### Table of band gap, mean nearest-neighbour distance and lattice parameter c for crystals of space group R-3 that contain sulfur

Here are 6 crystals of space group R-3 that contain sulfur with their band gap, mean nearest-neighbour distance and lattice parameter c, calculated with PBE using the unnamed plane-wave code. The mean atomic mass in the table is not a calculated result. It follows directly from the formula.

| crystal | band gap (eV) | mean atomic mass (u) | mean nearest-neighbour distance (Å) | c (Å) |
|---|---|---|---|---|
| Al2S3 | 2.241 | 30 | 2.4022 | 17.1413 |
| Cr2S3 | 0.354 | 40 | 2.3833 | 16.6600 |
| In2S3 | 0.334 | 65 | 2.6182 | 18.8561 |
| GaInS3 | 0.247 | 56 | 2.4720 | 17.4388 |
| Ga2S3 | 0.246 | 47 | 2.4521 | 17.6250 |
| VMnB2S6 | 0.000 | 32 | 1.9463 | 17.5311 |

In terms of mean nearest-neighbour distance, the range runs from 1.9463 Å for VMnB2S6 up to 2.6182 Å for In2S3. Broadly speaking, a crystal with a larger mean nearest-neighbour distance also has a higher mean atomic mass, but the pattern is not strict.

Against this, Al2S3 has a larger mean nearest-neighbour distance than Cr2S3 (2.4022 Å against 2.3833 Å), while its mean atomic mass is lower: 30 u against 40 u. With one element moving down its group, as in Al2S3 2.4022 Å, Ga2S3 2.4521 Å, In2S3 2.6182 Å, the mean nearest-neighbour distance rises throughout.

Keep in mind that PBE tends to give band gaps smaller than those measured.